The values in the following table are the maximum atomic orbital moment and net spin moment per atom of 19 crystals of three elements. I obtained them from r2SCAN+SOC calculations carried out in VASP 6.6.1. The structures used here had been relaxed beforehand with PBEsol, not with the method of the calculations themselves. I did not calculate the mean atomic mass: it follows from the formula alone.

| crystal | structure | mean atomic mass (u) | max. orbital moment of an atom (μB) | net moment per atom (μB) |
|---|---|---|---|---|
| LaMnGe | P4/nmm | 88.83 | 0.00 | 1.06 |
| GdLuO3 | P3m1 | 76.04 | 0.00 | 1.40 |
| GdLuO3 | P-3m1 | 76.04 | 0.01 | 1.40 |
| GdNbO4 | I4_1/a | 52.36 | 0.01 | 1.16 |
| Gd2CuO4 | I4/mmm | 63.15 | 0.01 | 1.98 |
| VCuO2 | P6_3/mmc | 36.62 | 0.02 | 0.47 |
| CdCoO2 | P4/mmm | 50.84 | 0.03 | 0.75 |
| VPbO2 | R-3m | 72.53 | 0.03 | 0.45 |
| VSnO2 | R-3m | 50.41 | 0.03 | 0.47 |
| Fe2CoGe | F-43m | 60.81 | 0.04 | 1.42 |
| GaFe3Co4 | P4/mmm | 59.12 | 0.05 | 1.87 |
| FeNiPd2 | P2/m | 81.84 | 0.05 | 1.14 |
| FeNiPt2 | P2/m | 126.17 | 0.07 | 1.14 |
| FeCo2Ni | P2/m | 58.10 | 0.07 | 1.74 |
| GaCo4Ni3 | P4/mmm | 60.19 | 0.08 | 1.09 |
| CuSiO3 | R3c | 27.93 | 0.08 | 0.20 |
| Pr2SeO2 | P-3m1 | 78.56 | 0.31 | 0.79 |
| Pr2SO2 | P-3m1 | 69.18 | 0.31 | 0.79 |
| Pr2TeO2 | P-3m1 | 88.28 | 0.35 | 0.80 |

No crystal here exceeds the net spin moment per atom of Gd2CuO4, which is 1.98 μB, and none falls below that of CuSiO3, which is 0.20 μB. Between maximum atomic orbital moment and net spin moment per atom there is no evident link in these data. Taking only the 3 crystals that contain vanadium, I get a mean net spin moment per atom of 0.46 μB. For the rest the mean is 1.17 μB.